Outward shift of the neighbours and maximum shift of a host atom for scandium vacancies

Below are 8 scandium vacancies with their outward shift of the neighbours and maximum shift of a host atom. All values come from PBEsol calculations run in the unnamed plane-wave code.

| crystal | crystal structure | defect | mean outward shift of neighbours (Å) | max. shift of a host atom (Å) |
|---|---|---|---|---|
| Sc4AlInN6 | C2/m | Sc vacancy (site 2 of 2), cell of 47 atoms | 0.2 | 0.2 |
| Ba2ScPbO6 | Fm-3m | Sc vacancy, cell of 39 atoms | 0.1 | 0.3 |
| Sc2MnSe4 | spinel | Sc vacancy, cell of 27 atoms | 0.0 | 0.1 |
| ScAsSe | I4/mmm | Sc vacancy, cell of 29 atoms | 0.0 | 0.1 |
| Sc5As4Se | I4/m | Sc vacancy (next to 4 As and 2 Se), cell of 29 atoms | 0.0 | 0.0 |
| ScAs | rock salt | Sc vacancy, cell of 31 atoms | 0.0 | 0.0 |
| LaScPd6 | P4/mmm | Sc vacancy, cell of 31 atoms | 0.0 | 0.1 |
| Sc4GaPt3 | R-3m | Sc vacancy (8-fold site), cell of 31 atoms | -0.2 | 0.8 |

Among the 3 crystals that contain arsenic, the maximum shift of a host atom averages 0.0 Å. The other crystals average 0.3 Å. No clear trend connects the outward shift of the neighbours with the maximum shift of a host atom here.